**Crystals of space group P4/mmm: mean nearest-neighbour distance, transverse speed of sound, shear modulus and elastic constant C44**

Below are MEAM results for 8 crystals of space group P4/mmm. The calculations were run in LAMMPS 22 Jul 2025 and give the mean nearest-neighbour distance, transverse speed of sound, shear modulus and elastic constant C44 of each crystal.

\begin{tabular}{lrrrr}
\hline
crystal & mean nearest-neighbour distance (Å) & transverse speed of sound (km/s) & shear modulus (GPa) & C44 (GPa) \\
\hline
Al5CoNi4 & 2.48 & 3.62 & 78 & 118 \\
MnFeCo2 & 2.45 & 2.62 & 57 & 123 \\
MnFe6Co & 2.48 & 3.20 & 81 & 126 \\
Fe9Co5Ni2 & 2.46 & 2.86 & 67 & 143 \\
Fe8Co7Ni & 2.47 & 3.06 & 76 & 153 \\
Mn4FeCo3 & 2.45 & 2.23 & 41 & 93 \\
MnCoNi6 & 2.50 & 3.07 & 82 & 110 \\
MnFe3Ni12 & 2.51 & 3.21 & 88 & 105 \\
\hline
\end{tabular}

In this table, shear modulus and mean nearest-neighbour distance mostly rise together. A few crystals may depart from this.